# Computed gap between filled and empty levels and maximum atomic spin moment for point defects in crystals that contain silicon

In a series of GPAW calculations with HSE06@PBE, the gap between filled and empty levels and maximum atomic spin moment were determined for 13 point defects in crystals that contain silicon, and the table summarizes the outcome. As a preliminary step, the crystal structures had been relaxed with PBE, and these structures were then used unchanged.

\begin{tabular}{lrrrr}
\hline
crystal & crystal structure & defect & gap between filled and empty levels (eV) & max. spin moment of an atom (μB) \\
\hline
HfSiO4 & F-43m & Hf vacancy, cell of 23 atoms & 3.01 & 0.48 \\
SiO2 & P3\_221 & N-doped, cell of 27 atoms & 2.83 & 0.28 \\
Si2GeO6 & C2 & 16.7\% N & 2.65 & 0.30 \\
SiGeO4 & C222\_1 & Si vacancy, cell of 23 atoms & 2.42 & 0.59 \\
SnSiO4 & Cmmm & N-doped, cell of 24 atoms & 2.38 & 0.27 \\
Si3N4 & P6\_3/m & 6.25\% C & 1.92 & 0.23 \\
Si3GeO8 & P-4 & Ga-doped, cell of 24 atoms & 1.77 & 0.26 \\
Si2GeN4 & Pm & 12.5\% C & 1.48 & 0.23 \\
Si3SnO8 & Immm & Ag-doped, cell of 48 atoms & 1.36 & 0.40 \\
Si2N2O & Cmc2\_1 & Si vacancy, cell of 29 atoms & 1.26 & 0.37 \\
MgSiN2 & Pna2\_1 & N vacancy (site 2 of 2), cell of 31 atoms & 1.19 & 0.14 \\
NaGaSi2O6 & C2/c & 12.5\% Sb & 1.16 & 0.20 \\
Hf3Si3N8 & R3 & N vacancy (next to 2 Si), cell of 27 atoms & 0.93 & 0.10 \\
\hline
\end{tabular}

The gap between filled and empty levels spans a range from 0.93 eV for the N vacancy in Hf3Si3N8 up to 3.01 eV for the Hf vacancy in HfSiO4. A general tendency emerges from the data, in that a larger gap between filled and empty levels is usually found in crystals with a larger maximum atomic spin moment. One pair that departs from this trend is Ag-doped Si3SnO8 and N-doped SnSiO4. Although the maximum atomic spin moment of Ag-doped Si3SnO8 is larger (0.40 μB compared with 0.27 μB), its gap between filled and empty levels of 1.36 eV is smaller than the 2.38 eV found for N-doped SnSiO4. For the 5 crystals that contain nitrogen, the mean gap between filled and empty levels is 1.36 eV, and for all other crystals in the table it is 2.20 eV.